Comparison of minimum optical phonon frequency and transverse speed of sound across crystals of space group Ima2

Listed below are the minimum optical phonon frequency and transverse speed of sound of 8 crystals of space group Ima2. None of the values is taken from experiment: each was calculated with PET-OMat-S, with UPET 0.3.1 used for the runs.

| crystal | min. optical phonon at Γ (cm⁻¹) | transverse speed of sound (km/s) |
|---|---|---|
| MnFeB | 189.40 | 4.164 |
| FeCoB | 158.94 | 3.956 |
| CoNiB | 149.47 | 3.576 |
| NbCoMo | 132.44 | 2.852 |
| HfNbSi | 114.08 | 3.110 |
| HfMoSi | 113.65 | 2.849 |
| FeNiB | 88.08 | 3.495 |
| HfWSi | 87.17 | 2.511 |

A tendency can be seen in the table: where the transverse speed of sound is higher, the minimum optical phonon frequency is usually higher too. The trend does not hold for FeNiB and NbCoMo: although FeNiB has the higher transverse speed of sound of the two (3.495 km/s against 2.852 km/s), its minimum optical phonon frequency of 88.08 cm⁻¹ is lower than the 132.44 cm⁻¹ of NbCoMo. The minimum optical phonon frequency ranges from 87.17 cm⁻¹ for HfWSi to 189.40 cm⁻¹ for MnFeB.